**Computed values of density of states near the Fermi level and density for crystals of space group Amm2**

For 16 crystals of space group Amm2, the table gives the density of states near the Fermi level and density as calculated with vdW-DF-C09 in SIESTA. Mean atomic masses are given by the formula of each crystal and are not calculated results.

<table>
<tr><th>crystal</th><th>DOS within 0.2 eV of the Fermi level (states/eV per atom)</th><th>mean atomic mass (u)</th><th>density (g/cm³)</th></tr>
<tr><td>AuBiS2</td><td>0.22</td><td>117.52</td><td>9.01</td></tr>
<tr><td>In2Cu3Ag</td><td>0.25</td><td>88.02</td><td>9.27</td></tr>
<tr><td>WMoO5</td><td>0.29</td><td>51.40</td><td>6.47</td></tr>
<tr><td>In2Cu3Sb</td><td>0.34</td><td>90.34</td><td>8.18</td></tr>
<tr><td>NbMoO5</td><td>0.34</td><td>38.41</td><td>4.73</td></tr>
<tr><td>In2Cu3Ge</td><td>0.34</td><td>82.15</td><td>8.27</td></tr>
<tr><td>HfTi3CN3</td><td>0.36</td><td>47.02</td><td>7.68</td></tr>
<tr><td>VMoO5</td><td>0.40</td><td>32.41</td><td>4.38</td></tr>
<tr><td>SrZrTe6</td><td>0.42</td><td>118.06</td><td>6.57</td></tr>
<tr><td>SrHfPt2</td><td>0.50</td><td>164.07</td><td>12.99</td></tr>
<tr><td>CaHfPt2</td><td>0.51</td><td>152.18</td><td>13.04</td></tr>
<tr><td>Y2Mg3Cd5</td><td>0.54</td><td>81.28</td><td>5.70</td></tr>
<tr><td>LaHfPt2</td><td>0.63</td><td>176.89</td><td>13.96</td></tr>
<tr><td>Mn3CuAu2Sn2</td><td>0.68</td><td>107.47</td><td>11.11</td></tr>
<tr><td>La2Mg3Cd5</td><td>0.70</td><td>91.28</td><td>6.04</td></tr>
<tr><td>Y3Sc3FeSb2</td><td>1.01</td><td>77.88</td><td>5.50</td></tr>
</table>

On the whole, a higher density goes with a higher mean atomic mass. In2Cu3Ag and SrZrTe6 go against this tendency: In2Cu3Ag has the higher density of the two (9.27 g/cm³ against 6.57 g/cm³), yet its mean atomic mass, 88.02 u, is lower than that of SrZrTe6, 118.06 u. The volume per atom of SrZrTe6 is 29.843 Å³, while that of In2Cu3Ag is 15.759 Å³. This difference outweighs the heavier atoms of SrZrTe6 and makes it the less dense crystal. The comparison of In2Cu3Ge with La2Mg3Cd5 gives one more exception. The density is higher for In2Cu3Ge (8.27 g/cm³) than for La2Mg3Cd5 (6.04 g/cm³), whereas In2Cu3Ge's mean atomic mass of 82.15 u is lower than the 91.28 u found for La2Mg3Cd5. In La2Mg3Cd5 the atoms weigh more on average than in In2Cu3Ge, yet La2Mg3Cd5 is less dense. The reason is the larger volume per atom, 25.100 Å³ as against 16.503 Å³. Although the density of WMoO5 (6.47 g/cm³) is close to that of SrZrTe6 (6.57 g/cm³), their mean atomic masses differ clearly, at 51.40 u and 118.06 u.